The table lists the effective electron mass, mean nearest-neighbour distance and band gap of 17 crystals that contain phosphorus, calculated with PW91 in GPAW. The mean atomic mass comes from the formula, not from the calculations.

| crystal | electron mass (mₑ) | mean nearest-neighbour distance (Å) | mean atomic mass (u) | band gap (eV) |
|---|---|---|---|---|
| Mg3P2 (Pn-3m) | 0.32 | 2.61 | 26.97 | 1.114 |
| Mg6AsP3 (R-3m) | 0.30 | 2.61 | 31.37 | 0.589 |
| GaBP2 (P-4m2) | 0.35 | 2.16 | 35.62 | 0.318 |
| GaBP2 (P3m1) | 0.32 | 2.10 | 35.62 | 0.344 |
| Al2AsP (R3m) | 0.33 | 2.41 | 39.96 | 1.426 |
| Mg6As3P (R-3m) | 0.10 | 2.63 | 40.16 | 0.565 |
| NiP2 (C2/c) | 0.17 | 2.21 | 40.21 | 0.449 |
| AlGa3P4 (Amm2) | 0.23 | 2.39 | 45.01 | 1.531 |
| LiPSe2 (Cc) | 0.39 | 2.40 | 48.96 | 0.822 |
| GaP (zinc blende) | 0.09 | 2.40 | 50.35 | 1.448 |
| Li2AsPSe4 (P1) | 0.34 | 2.43 | 54.46 | 0.610 |
| ScGaAsP (P3m1) | 0.09 | 2.47 | 55.14 | 0.880 |
| Al4Sb2AsP (Pm) | 0.34 | 2.49 | 57.17 | 0.752 |
| Al2Ga4As5P (Cm) | 0.06 | 2.46 | 61.54 | 0.728 |
| GaInP2 (R3m) | 0.06 | 2.44 | 61.62 | 0.503 |
| Ga3As2P (I-4m2) | 0.03 | 2.45 | 65.00 | 0.511 |
| Ga4As3P (P3m1) | 0.03 | 2.46 | 66.83 | 0.365 |

No clear relation between mean nearest-neighbour distance and band gap emerges from the table. Averaged over the 4 crystals that contain aluminium, the band gap is 1.109 eV, against 0.655 eV for the rest. Band gaps from PW91 usually lie below the measured values. Whether every one of these crystals can be made is not settled by such calculations. Some exist only on paper.